**Table of crystals of space group Fmm2 with volume per atom and band gap**

The table lists 10 crystals of space group Fmm2. For each crystal it gives the volume per atom and band gap. All values were calculated with PBE in SIESTA.

```
crystal        volume per atom (Å³)  band gap (eV)
Li6Zn2Ir6GeSn                14.162          0.000
Cu3Ag2Au                     16.199          0.000
CdRh2Ge3                     17.209          0.000
Rb2Zr2Au2PN3                 26.395          0.862
Si3GeO8                      19.124          4.458
K2Zr2Au2PN3                  25.117          0.710
Ga4In4Sb5AsP2                30.113          0.000
Cs2Zr2Au2PN3                 27.792          1.002
BaZrHfSnO6                   14.914          3.162
CdRh2Pb3                     22.180          0.000
```

The series K2Zr2Au2PN3 0.710 eV, Rb2Zr2Au2PN3 0.862 eV, Cs2Zr2Au2PN3 1.002 eV replaces one element by the next in its group. Each step raises the band gap. No clear link between the volume per atom and the band gap appears in this table.